### Crystals of two elements and their maximum zone-centre phonon frequency without LO shift, volume per atom, density and minimum optical phonon frequency

This section reports the maximum zone-centre phonon frequency without LO shift, volume per atom, density and minimum optical phonon frequency of 12 crystals of two elements. The values were computed at the rev-vdW-DF2 level using CP2K.

| crystal | structure | max. phonon at Γ, no LO shift (cm⁻¹) | volume per atom (Å³) | density (g/cm³) | min. optical phonon at Γ (cm⁻¹) |
|---|---|---|---|---|---|
| Hf2Cd | I4/mmm | 139.14 | 21.8 | 11.9 | 85.2 |
| YGa3 | Cu3Au type | 193.86 | 19.5 | 6.3 | −35.5 |
| HfRh3 | Cu3Au type | 205.46 | 15.2 | 13.3 | 130.9 |
| NiTe2 | CdI2 type | 210.63 | 23.7 | 7.3 | 81.8 |
| ScPd3 | Cu3Au type | 212.73 | 15.8 | 9.6 | 133.2 |
| NiSb2 | Pnnm | 230.51 | 22.1 | 7.6 | 78.1 |
| SnS2 | CdI2 type | 319.02 | 23.2 | 4.4 | 185.9 |
| MoSi2 | I4/mmm | 422.40 | 13.6 | 6.2 | 262.0 |
| CoSi | P2_13 | 428.08 | 10.8 | 6.7 | 183.0 |
| CdO | wurtzite | 437.91 | 16.9 | 6.3 | 44.9 |
| SiGe | P3m1 | 480.15 | 22.0 | 3.8 | 54.9 |
| SiSe2 | Ibam | 481.89 | 28.2 | 3.7 | 54.2 |

- The density and the maximum zone-centre phonon frequency without LO shift tend to move in opposite directions.
- The tendency does not hold for NiSb2 and YGa3: NiSb2 has the higher density, 7.6 g/cm³ against 6.3 g/cm³, but a higher maximum zone-centre phonon frequency without LO shift, 230.51 cm⁻¹ against 193.86 cm⁻¹.
- The density ranges from 3.7 g/cm³ for SiSe2 to 13.3 g/cm³ for HfRh3.
- The mean density is 5.1 g/cm³ for the 4 crystals that contain silicon. It is 8.3 g/cm³ for all other crystals in the table.

Negative entries in the phonon table are to be read as imaginary frequencies. An imaginary frequency means that the structure cannot remain stable in this form.